## Results for point defects in crystals that contain silicon: density of states near the Fermi level, distance to the site's neighbours and change in volume per atom

Below, the density of states near the Fermi level, distance to the site's neighbours and change in volume per atom are listed for 10 point defects in crystals that contain silicon. These values were obtained from calculations with LDA in CP2K 2026.2.

| crystal | crystal structure | defect | DOS within 0.4 eV of the Fermi level (states/eV per atom) | mean distance to neighbours (Å) | change in volume (%) |
|---|---|---|---|---|---|
| Si4GeSn3 | P-43m | 12.5% Ga | 0.179 | 2.5236 | 0.69 |
| Si7C | P-43m | N-doped, cell of 32 atoms | 0.132 | 1.7684 | -1.87 |
| Si7Sn3 | R3m | 4.76% As | 0.116 | 2.4931 | 0.35 |
| SiGe2Pb | R3m | Sn-doped, cell of 28 atoms | 0.099 | 2.5584 | -0.55 |
| Si2GeC | P3m1 | 12.5% B | 0.120 | 2.0225 | 1.22 |
| Si5Ge2SnC2 | R3m | 25% B | 0.212 | 2.0649 | 1.15 |
| NiSi | Pnma | 25% Ga, −0.5% biaxial strain in the (001) plane | 0.262 | 2.4445 | 2.09 |
| Si2Ge5C | P3m1 | 20% In | 0.157 | 2.1745 | 4.64 |
| NiSi2 | I4/mmm | Co-doped, −0.75% biaxial strain in the (001) plane, cell of 24 atoms | 0.250 | 2.2813 | -0.82 |
| SiSn | Cm | 12.5% Ga | 0.162 | 2.4439 | -2.87 |

The largest change in volume per atom in the table is found for Si2Ge5C with 20% In (4.64 %), and the smallest for SiSn with 12.5% Ga (-2.87 %). Within this table, the change in volume per atom gives no clear indication of the density of states near the Fermi level. The 5 crystals that contain germanium have a mean change in volume per atom of 1.43 %, and the others one of -0.62 %.